Table of density and density of states near the Fermi level for crystals that contain tungsten

For 17 crystals that contain tungsten, the density and density of states near the Fermi level were calculated at the PBE level using VASP. The results are collected in the following table.

| crystal | density (g/cm³) | DOS within 0.2 eV of the Fermi level (states/eV per atom) |
|---|---|---|
| TiTaWC3 (Imm2) | 11.7 | 0.4 |
| NbAlWC (P6_3mc) | 9.4 | 0.4 |
| TaWC2 (P3m1) | 11.9 | 0.6 |
| LiW (Pmma) | 9.8 | 0.8 |
| TaW6 (Fmmm) | 18.6 | 0.4 |
| HfWN2 (Imm2) | 14.7 | 0.3 |
| MnWB8 (P2/m) | 6.7 | 0.1 |
| TaW (P4/mmm) | 17.5 | 0.7 |
| Ta3NbWMo3 (Cmm2) | 13.6 | 0.7 |
| Hf2RuWN4 (Pmmm) | 13.3 | 0.5 |
| TiWN (R3m) | 11.1 | 0.6 |
| BaWF6 (Fm-3m) | 3.8 | 1.8 |
| TiWO5 (Amm2) | 5.6 | 0.1 |
| Al5CuW2 (P4/mmm) | 7.9 | 0.1 |
| W2MoN3 (Immm) | 13.6 | 0.6 |
| WN (C2/m) | 13.8 | 0.2 |
| TiAlWC (R3m) | 8.2 | 0.6 |

No clear trend connects the density with the density of states near the Fermi level for these crystals. The 5 crystals that contain tantalum have a mean density of 14.7 g/cm³. The others have a mean of 9.8 g/cm³. The highest density in the table belongs to TaW6, with 18.6 g/cm³. The lowest belongs to BaWF6, with 3.8 g/cm³. The calculations leave open whether each of these crystals can be made. Some exist only on paper.